The maximum atomic spin moment and band gap of 17 crystals that contain manganese were calculated with HSE06, using the unnamed code, and are collected in the table. The calculations used structures previously relaxed with r2SCAN. Mean atomic masses were determined from the formulas and are not computed results.

| crystal | structure | max. spin moment of an atom (μB) | band gap (eV) | mean atomic mass (u) |
|---|---|---|---|---|
| Mn5Ge2 | C2/c | 4.075 | 0.0 | 59.99 |
| MnAl | CsCl type | 3.738 | 0.0 | 40.96 |
| LaMnO3 | R-3c | 3.676 | 0.0 | 48.37 |
| MnRhSb | half-Heusler | 4.312 | 0.0 | 93.20 |
| Mn5B2 | C2/c | 3.533 | 0.0 | 42.33 |
| MnPbO2 | Cmcm | 3.157 | 0.0 | 73.53 |
| MnB2 | P6/mmm | 3.468 | 0.0 | 25.52 |
| CaMnPF | P4/nmm | 4.067 | 0.0 | 36.25 |
| MnPbPF | P4/nmm | 3.953 | 0.0 | 78.03 |
| LaMnSbO | P4/nmm | 4.285 | 1.2 | 82.90 |
| MnCd3Se4 | Pmm2 | 4.392 | 1.8 | 88.51 |
| MnCd3Te4 | Pmm2 | 4.495 | 1.9 | 112.82 |
| MnO2 | P4_2nm | 2.536 | 2.3 | 28.98 |
| MnCd3S4 | Pmm2 | 4.301 | 2.3 | 65.05 |
| MnIn2F4 | I4/mmm | 4.255 | 2.5 | 51.51 |
| MnNiF6 | R-3 | 2.728 | 3.5 | 28.45 |
| ZrMnF6 | Fm-3m | 4.282 | 5.5 | 32.52 |

The smallest maximum atomic spin moment in the table is that of MnO2 (2.536 μB), and the largest maximum atomic spin moment is that of MnCd3Te4 (4.495 μB). For the majority of entries, a larger maximum atomic spin moment is accompanied by a higher mean atomic mass. The tendency does not hold for ZrMnF6 relative to MnPbO2: with 4.282 μB against 3.157 μB, ZrMnF6 has the larger maximum atomic spin moment, but its mean atomic mass of 32.52 u is lower than that of MnPbO2, 73.53 u. For MnCd3S4 4.301 μB, MnCd3Se4 4.392 μB, MnCd3Te4 4.495 μB, which differ only in one element taken down a group, the maximum atomic spin moment grows steadily. MnRhSb (4.312 μB) and ZrMnF6 (4.282 μB) are nearly matched in maximum atomic spin moment. Their mean atomic mass, by contrast, is 93.20 u and 32.52 u, respectively. The mean maximum atomic spin moment is 4.396 μB among the 3 crystals that contain cadmium and 3.719 μB among the remainder.

It should be kept in mind that such calculations do not show whether every crystal listed can be made. Some have so far been described only on paper.